## Density of states near the Fermi level and lattice parameter a across crystals with the cubic Laves structure

The rows hold 8 crystals with the cubic Laves structure. Their density of states near the Fermi level and lattice parameter a are calculated values, obtained with PBEsol in SIESTA.

<table>
<tr><th>crystal</th><th>DOS within 0.2 eV of the Fermi level (states/eV per atom)</th><th>a (Å)</th></tr>
<tr><td>NbCr2</td><td>1.1</td><td>6.87</td></tr>
<tr><td>LuNi2</td><td>0.6</td><td>6.96</td></tr>
<tr><td>HfMo2</td><td>0.5</td><td>7.50</td></tr>
<tr><td>LuAu2</td><td>0.8</td><td>7.81</td></tr>
<tr><td>NaAu2</td><td>0.2</td><td>7.85</td></tr>
<tr><td>NaAg2</td><td>0.3</td><td>7.86</td></tr>
<tr><td>Au2Bi</td><td>0.2</td><td>7.97</td></tr>
<tr><td>NaIn2</td><td>0.5</td><td>8.70</td></tr>
</table>

At the top for lattice parameter a stands NaIn2, with 8.70 Å. At the bottom stands NbCr2, with 6.87 Å. Where the lattice parameter a is larger, the density of states near the Fermi level is mostly lower. NaIn2 and NaAu2 go against this. NaIn2 has the larger lattice parameter a (8.70 Å against 7.85 Å) but the higher density of states near the Fermi level (0.5 states/eV per atom against 0.2 states/eV per atom).